Computed defect formation energy, outward shift of the neighbours, maximum shift of a host atom and gap between filled and empty levels of point defects in crystals that contain mercury

I ran PBE calculations in VASP for 6 point defects in crystals that contain mercury, and the table gives their defect formation energy, outward shift of the neighbours, maximum shift of a host atom and gap between filled and empty levels.

<table>
<tr><th>crystal</th><th>crystal structure</th><th>defect</th><th>defect formation energy (eV)</th><th>mean outward shift of neighbours (Å)</th><th>max. shift of a host atom (Å)</th><th>gap between filled and empty levels (eV)</th></tr>
<tr><td>Li2HgI4</td><td>P-42m</td><td>Hg vacancy, cell of 27 atoms</td><td>2.3</td><td>-0.5</td><td>0.770</td><td>0.57</td></tr>
<tr><td>ZnHgS2</td><td>P3m1</td><td>Hg vacancy (site 3 of 3), cell of 35 atoms</td><td>2.2</td><td>-0.2</td><td>0.261</td><td>0.00</td></tr>
<tr><td>CdHgSeS</td><td>Pmm2</td><td>Se-on-Hg antisite, cell of 32 atoms</td><td>1.7</td><td>0.0</td><td>0.578</td><td>0.00</td></tr>
<tr><td>Cd2HgSeS2</td><td>P3m1</td><td>Se-on-Hg antisite, +1.6% biaxial strain in the (0001) plane, cell of 24 atoms</td><td>1.5</td><td>0.1</td><td>0.148</td><td>0.28</td></tr>
<tr><td>CdHg2Te2Se</td><td>P3m1</td><td>Te-on-Se antisite, cell of 24 atoms</td><td>0.2</td><td>0.1</td><td>0.116</td><td>0.00</td></tr>
<tr><td>MgHgF4</td><td>Cmmm</td><td>Hg-on-Mg antisite, −0.8% biaxial strain in the (100) plane, cell of 24 atoms</td><td>6.6</td><td>0.2</td><td>0.496</td><td>1.71</td></tr>
</table>

The defect formation energy and the gap between filled and empty levels tend to move together in this set: crystals with a higher defect formation energy usually have a larger gap between filled and empty levels. The tendency does not hold for the Hg vacancy in ZnHgS2 and the Se-on-Hg antisite in Cd2HgSeS2. With 2.2 eV against 1.5 eV, the Hg vacancy in ZnHgS2 has the higher defect formation energy, but its gap between filled and empty levels, 0.00 eV, is smaller than that of the Se-on-Hg antisite in Cd2HgSeS2, 0.28 eV.

The defects are neutral, and their energies are for atoms exchanged with the pure elements.